**Volume per atom, density of states near the Fermi level and density of crystals of space group Pmc2_1**

We calculate the volume per atom, density of states near the Fermi level and density of 10 crystals of space group Pmc2_1 with PBE in the unnamed plane-wave code and collect the values in the table below. We obtain the mean atomic mass from the formula, not from the calculations.

| crystal | volume per atom (Å³) | DOS within 0.2 eV of the Fermi level (states/eV per atom) | density (g/cm³) | mean atomic mass (u) |
|---|---|---|---|---|
| Pt2SiSn | 18.14 | 0.3 | 12.3 | 134.24 |
| Pt2SiGe | 16.16 | 0.2 | 12.6 | 122.72 |
| ZrWSi2 | 15.92 | 0.7 | 8.6 | 82.81 |
| HfNbSi2 | 16.32 | 0.5 | 8.3 | 81.89 |
| ZrHfSi2 | 17.46 | 0.2 | 7.7 | 81.47 |
| Pd2SiGe | 15.83 | 0.3 | 8.2 | 78.39 |
| NiPdGe2 | 15.15 | 0.3 | 8.5 | 77.59 |
| HfTiSi2 | 16.14 | 0.3 | 7.3 | 70.63 |
| CoNiGe2 | 13.49 | 0.4 | 8.1 | 65.72 |
| Ni2SiGe | 12.97 | 0.3 | 7.0 | 54.53 |

Ni2SiGe shows the smallest volume per atom, 12.97 Å³, and Pt2SiSn the largest, 18.14 Å³. Crystals with a higher mean atomic mass mostly have a larger volume per atom as well. Pt2SiGe and ZrHfSi2 go against this tendency: Pt2SiGe has the higher mean atomic mass (122.72 u against 81.47 u), yet its volume per atom is smaller (16.16 Å³ against 17.46 Å³). We split the table: the 3 crystals that contain nickel average 13.87 Å³ in volume per atom, the others 16.57 Å³.